The following table contains calculated values of effective electron mass, formation energy and minimum direct gap for 6 crystals of space group P4/mmm. The calculations were carried out in GPAW with PBEsol. Unlike the other values, the mean atomic mass is not a calculated result. It is taken from the formula.

| crystal | mean atomic mass (u) | electron mass (mₑ) | formation energy (eV/atom) | minimum direct gap (eV) |
|---|---|---|---|---|
| KBaI2Br | 102 | 0.426 | −1.79 | 3.38 |
| RbLaHf2S6 | 77 | 0.238 | −1.65 | 0.69 |
| HfSnSO2 | 72 | 0.122 | −1.92 | 0.65 |
| RbLaTa2O7 | 63 | 0.504 | −2.97 | 2.30 |
| Rb2SnPbF6 | 61 | 0.415 | −2.42 | 1.87 |
| CaHfSO2 | 57 | 0.417 | −2.68 | 2.69 |

A higher formation energy mostly goes with a higher mean atomic mass in this table, but not in every case. The trend does not hold everywhere. Compared with KBaI2Br, RbLaHf2S6 has a higher formation energy (−1.65 eV/atom against −1.79 eV/atom), but its mean atomic mass is lower (77 u against 102 u).